Minimum direct gap, bulk modulus, elastic constant C13 and mean nearest-neighbour distance for crystals of two elements

This table holds calculated minimum direct gap, bulk modulus, elastic constant C13 and mean nearest-neighbour distance for 12 crystals of two elements. The method is AM05, and the program is VASP 6.6.1.

| crystal | minimum direct gap (eV) | bulk modulus (GPa) | C13 (GPa) | mean nearest-neighbour distance (Å) |
|---|---|---|---|---|
| Y2Se3 (P-3m1) | 1.5 | 58.28 | 50.8 | 2.8269 |
| AlSb (wurtzite) | 1.0 | 52.24 | 25.7 | 2.6727 |
| CdS (wurtzite) | 1.2 | 58.78 | 41.6 | 2.5327 |
| MgS (wurtzite) | 3.4 | 56.38 | 41.8 | 2.4517 |
| SiGe (R-3m) | 0.5 | 80.00 | 34.3 | 2.3990 |
| GaP (wurtzite) | 1.3 | 82.90 | 34.0 | 2.3526 |
| AlCl3 (R-3c) | 3.4 | 36.13 | 24.6 | 2.3404 |
| ZnS (wurtzite) | 2.2 | 75.27 | 43.2 | 2.3262 |
| GaN (wurtzite) | 2.0 | 186.19 | 89.1 | 1.9441 |
| AlN (wurtzite) | 4.2 | 201.78 | 107.7 | 1.8909 |
| AlF3 (R-3c) | 7.8 | 27.96 | 14.8 | 1.8104 |
| SiO2 (P3_221) | 6.1 | 28.86 | 5.9 | 1.6196 |

Elastic constant C13 ranges from 5.9 GPa for SiO2 to 107.7 GPa for AlN. A higher elastic constant C13 tends to go with a higher bulk modulus. Y2Se3 and GaP break the pattern. The elastic constant C13 of Y2Se3 is higher (50.8 GPa against 34.0 GPa), but its bulk modulus is lower (58.28 GPa against 82.90 GPa).